# Product of resistivity and mean free path, density, Drude plasma energy and minimum optical phonon frequency for crystals of space group P3m1 that contain ruthenium

The unnamed code was used with r2SCAN to calculate the product of resistivity and mean free path, density, Drude plasma energy and minimum optical phonon frequency of the 7 crystals of space group P3m1 that contain ruthenium tabulated below.

```
crystal   resistivity × mean free path (×10⁻¹⁶ Ω m²)  density (g/cm³)  Drude plasma energy (eV)  min. optical phonon at Γ (cm⁻¹)
NiIrRu2                                        5.991           14.400                     6.842                           107.18
AgRhRu2                                        6.011           11.845                     6.855                            60.01
CuAgIrRu                                       7.303           13.557                     6.294                            54.76
AgRh2Ru                                        6.527           11.845                     5.819                            62.89
NiCuRu2                                        7.290           10.756                     5.583                           101.32
NiCuRu                                         6.199           10.267                     6.228                           111.23
NiRhRu2                                        5.634           11.669                     6.574                           116.01
```

NiRhRu2 has the highest minimum optical phonon frequency of all entries, at 116.01 cm⁻¹. At the other end is CuAgIrRu, with 54.76 cm⁻¹. There is a broad tendency for a larger product of resistivity and mean free path to go with a lower minimum optical phonon frequency. The trend does not hold for NiCuRu2 and AgRhRu2. Although NiCuRu2 has the larger product of resistivity and mean free path of the two (7.290 ×10⁻¹⁶ Ω m² versus 6.011 ×10⁻¹⁶ Ω m²), its minimum optical phonon frequency of 101.32 cm⁻¹ is higher than that of AgRhRu2 (60.01 cm⁻¹). NiIrRu2 (5.991 ×10⁻¹⁶ Ω m²) and AgRhRu2 (6.011 ×10⁻¹⁶ Ω m²) are almost matched in product of resistivity and mean free path, yet their minimum optical phonon frequency differs noticeably, at 107.18 cm⁻¹ and 60.01 cm⁻¹ respectively. Of the crystals in the table, 4 contain nickel. Their mean minimum optical phonon frequency is 108.94 cm⁻¹, whereas the others average 59.22 cm⁻¹.